This page collects the density, transverse speed of sound, elastic constant C44 and elastic constant C12 of 10 crystals of two elements, as calculated with MACE-MPA-0 in MACE.

```
crystal,density (g/cm³),transverse speed of sound (km/s),C44 (GPa),C12 (GPa)
VAl3 (I4/mmm),3.848,4.6,100.34,125
SiO2 (P4_12_12),2.144,4.3,71.30,7
BeCo (CsCl type),6.518,3.9,102.68,104
Si3P4 (P-43m),2.610,3.8,45.72,55
Ti4O (Pm-3m),4.977,3.2,76.94,122
TaCo3 (Cu3Au type),12.179,3.1,154.18,190
GaCo (CsCl type),8.927,2.9,104.90,146
YBi (rock salt),7.729,2.0,20.98,17
YTl3 (Cu3Au type),10.683,1.4,28.56,39
Hf3Pt (Pm-3n),15.409,1.2,12.66,99
```

The transverse speed of sound and the density run roughly against each other in this table, in that a higher transverse speed of sound usually comes with a lower density. Comparing TaCo3 and YBi shows an exception. The transverse speed of sound is higher for TaCo3 (3.1 km/s) than for YBi (2.0 km/s). The density, however, is higher for TaCo3 (12.179 g/cm³) than for YBi (7.729 g/cm³). The density is highest for Hf3Pt and lowest for SiO2, at 15.409 g/cm³ and 2.144 g/cm³ respectively.